Change in volume per atom, distance to the site's neighbours and density of states near the Fermi level of point defects in crystals that contain niobium

For 12 point defects in crystals that contain niobium, the change in volume per atom, distance to the site's neighbours and density of states near the Fermi level were computed at the PBEsol level in VASP and are listed here.

| crystal | crystal structure | defect | change in volume (%) | mean distance to neighbours (Å) | DOS within 0.4 eV of the Fermi level (states/eV per atom) |
|---|---|---|---|---|---|
| ZrNb2 | cubic Laves | 12.5% Hf | -0.2 | 3.2392 | 1.6 |
| NbCo4Mo | F-43m | Zr-doped, cell of 24 atoms | 1.0 | 2.8038 | 1.6 |
| Nb2Co3Ru3 | P-4m2 | 8.33% Au | 0.6 | 2.7005 | 1.0 |
| Nb2AsP | Imm2 | 11.1% Si | 0.3 | 2.5753 | 0.3 |
| Ti5NbC3N3 | Cm | 16.7% Se | 6.3 | 2.4228 | 0.3 |
| TaNbN2 | P-3m1 | 5.56% S | 2.3 | 2.3538 | 0.3 |
| NbCo2 | R-3m | 25% Ni, +0.5% biaxial strain in the (111) plane | 0.5 | 2.3527 | 1.5 |
| Nb2W3C2N3 | P3m1 | 12.5% Hf | 0.5 | 2.3052 | 0.3 |
| Ta2NbN3 | Amm2 | C-doped, cell of 30 atoms | 0.3 | 2.2151 | 0.2 |
| Ta2NbC3 | P-3m1 | Mn-doped, cell of 24 atoms | -1.4 | 2.1652 | 0.4 |
| NbSi3C4 | P3m1 | 25% N | 3.7 | 2.1195 | 0.2 |
| NbB2 | P6/mmm | 12.5% C, +1.2% biaxial strain in the (0001) plane | 0.5 | 1.7534 | 0.4 |

Across the table, the density of states near the Fermi level gave no clear indication of the change in volume per atom. The change in volume per atom was largest for Ti5NbC3N3 with 16.7% Se (6.3 %) and smallest for Mn-doped Ta2NbC3 (-1.4 %).